### Calculated change in volume per atom, maximum gap near the Fermi level and distance to the site's neighbours of point defects in crystals that contain zirconium

Table 1 lists the change in volume per atom, maximum gap near the Fermi level and distance to the site's neighbours of 8 point defects in crystals that contain zirconium, calculated at the r2SCAN+rVV10 level with VASP.

```
crystal     crystal structure                      defect  change in volume (%)  max. gap near the Fermi level (eV)  mean distance to neighbours (Å)
ZrO2                 P4_2/mnm                       25% F                   4.9                               3.374                             2.29
ZrTi2Pb3O9               Pmm2  Sb-doped, cell of 30 atoms                  −1.2                               2.665                             2.55
ZrSe2               CdI2 type  Al-doped, cell of 27 atoms                  −2.1                               0.598                             2.59
ZrHf2Se4S2               P3m1  Sc-doped, cell of 36 atoms                  −1.1                               0.504                             2.63
ZrS2                CdI2 type  Cd-doped, cell of 27 atoms                  −2.8                               1.177                             2.69
ZrHfS4                  P-3m1  As-doped, cell of 24 atoms                  −0.5                               0.537                             2.70
ZrSnS4                   P2/m  Se-doped, cell of 24 atoms                   0.9                               0.245                             2.71
ZrHfSe4                 P-3m1  Cl-doped, cell of 36 atoms                  −0.6                               0.284                             2.71
```

A larger maximum gap near the Fermi level mostly goes together with a smaller distance to the site's neighbours. One departure from this trend involves Cd-doped ZrS2 and Al-doped ZrSe2: although the maximum gap near the Fermi level of Cd-doped ZrS2 is larger (1.177 eV versus 0.598 eV), its distance to the site's neighbours, 2.69 Å, is larger than that of Al-doped ZrSe2, 2.59 Å. The 3 crystals that contain hafnium have a mean maximum gap near the Fermi level of 0.442 eV, compared with 1.612 eV for the rest.